**Crystals that contain hydrogen: net spin moments per atom**

For 8 crystals that contain hydrogen, net spin moments per atom were computed at the PBEsol level with SIESTA 5.4.2, as listed below. The calculations used structures previously relaxed with PBE. Mean atomic mass comes from the formula, not from the calculations.

| crystal | structure | net moment per atom (μB) | mean atomic mass (u) |
|---|---|---|---|
| RuH3 | R-3c | 0.01 | 26.0 |
| TiZnH6 | Imma | 0.05 | 14.9 |
| HfTiFe2H2 | Amm2 | 0.09 | 56.7 |
| ZrCo2H4 | I4_1/a | 0.32 | 30.4 |
| TiHI | P6_3/mmc | 0.67 | 58.6 |
| VHI | P6_3/mmc | 1.00 | 59.6 |
| CrHI | P6_3/mmc | 1.33 | 60.0 |
| MnHI | P6_3/mmc | 1.64 | 60.9 |

The net spin moment per atom ranges from 0.01 μB for RuH3 to 1.64 μB for MnHI. Crystals with a larger net spin moment per atom mostly have a higher mean atomic mass as well. Compare TiZnH6 with RuH3: net spin moment per atom 0.05 μB and 0.01 μB, mean atomic mass 14.9 u and 26.0 u. Here the larger net spin moment per atom comes with the lower mean atomic mass. Averaged over the 4 crystals that contain iodine, the net spin moment per atom is 1.16 μB. The remaining entries average 0.12 μB.